Crystals that contain chromium, with calculated volume per atom and net spin moment per atom outside the frozen 4f shells

For 16 crystals that contain chromium, the volume per atom and net spin moment per atom outside the frozen 4f shells were calculated with PBE in VASP and collected in the table below. Unlike the other columns, the mean atomic mass was derived from the formula rather than calculated.

| crystal | volume per atom (Å³) | net moment per atom, without frozen 4f (μB) | mean atomic mass (u) |
|---|---|---|---|
| ErCr4Al8 (I4/mmm) | 15.4 | 0.00 | 45.5 |
| Er14CrSn2As12 (R3) | 23.4 | 0.10 | 121.7 |
| Nd5Cr2C6 (R-3m) | 16.7 | 0.15 | 69.0 |
| Nd2Cr4Si5 (Ibam) | 15.6 | 0.00 | 57.9 |
| Tb6Cr16Si6Ge (Fm-3m) | 16.0 | 0.00 | 69.9 |
| PrCr4Ge2 (P4_2/mnm) | 16.2 | 0.00 | 70.6 |
| Nd3Y7Mg3Cr (P6_3/mmc) | 30.1 | 0.18 | 84.3 |
| Pr2CrC2 (Pnma) | 18.0 | 0.08 | 71.6 |
| TmCrC2 (Pnma) | 11.4 | 0.00 | 61.2 |
| Dy2CrBC (Pnma) | 16.9 | 0.15 | 80.0 |
| Pr2Cr2Co15 (C2/m) | 13.0 | 0.85 | 66.8 |
| Sm2CrGa8 (P4/mmm) | 19.6 | 0.00 | 82.8 |
| Nd10CrSi3Ge2 (Fmm2) | 27.0 | 0.06 | 107.7 |
| DyCrSn (Pnma) | 23.1 | 0.00 | 111.1 |
| PrV3Cr (Pbcm) | 18.4 | 0.00 | 69.1 |
| Dy2CrC2 (P4_2/mnm) | 15.1 | 0.00 | 80.2 |

The volume per atom ranged from 11.4 Å³ for TmCrC2 to 30.1 Å³ for Nd3Y7Mg3Cr. Crystals with a larger volume per atom tended to have a higher mean atomic mass as well. Compared with Dy2CrC2, Nd5Cr2C6 had a larger volume per atom, 16.7 Å³ against 15.1 Å³, but a lower mean atomic mass, 69.0 u against 80.2 u, contrary to the tendency. Although the volume per atom of ErCr4Al8 (15.4 Å³) was close to that of Dy2CrC2 (15.1 Å³), the mean atomic mass differed markedly between them, 45.5 u against 80.2 u. With PBE, volumes usually come out slightly above measured values. The densities recorded here were therefore expected to be slightly too low. These calculations gave no evidence on whether all the crystals can be made, and some are known only on paper.